## Maximum atomic orbital moment, maximum atomic spin moment and gap between filled and empty levels of point defects in crystals that contain oxygen

This table covers 8 point defects in crystals that contain oxygen. For each one it gives the maximum atomic orbital moment, maximum atomic spin moment and gap between filled and empty levels. We calculated these with PBEsol+SOC, using VASP 6.6.1. The relaxation of the structures was done beforehand, with r2SCAN.

\begin{tabular}{lrrrrr}
\hline
crystal & crystal structure & defect & max. orbital moment of an atom (μB) & max. spin moment of an atom (μB) & gap between filled and empty levels (eV) \\
\hline
Al2O3 & R-3c & Au-doped, cell of 40 atoms & 0.277 & 0.85 & 0.65 \\
SiO2 & rutile & 25\% Na & 0.003 & 0.58 & 0.00 \\
SrMoO4 & I4\_1/a & Ti-doped, cell of 24 atoms & 0.005 & 0.52 & 0.05 \\
HfO2 & P2\_1/c & 25\% Cd & 0.011 & 0.42 & 0.00 \\
Li3TaO4 & I-43m & Zn-doped, cell of 32 atoms & 0.052 & 0.37 & 0.14 \\
In2O3 & R-3c & 25\% Li & 0.003 & 0.33 & 0.00 \\
YAlO3 & Pnma & 4.17\% P & 0.004 & 0.30 & 0.53 \\
TaInO4 & P2/c & Ge-doped, cell of 24 atoms & 0.001 & 0.26 & 0.00 \\
\hline
\end{tabular}

Crystals with a larger maximum atomic orbital moment mostly have a larger gap between filled and empty levels as well. This is a trend, not a strict rule. HfO2 with 25% Cd and YAlO3 with 4.17% P go against this trend. The maximum atomic orbital moment of HfO2 with 25% Cd is larger (0.011 μB against 0.004 μB). But its gap between filled and empty levels is smaller (0.00 eV against 0.53 eV).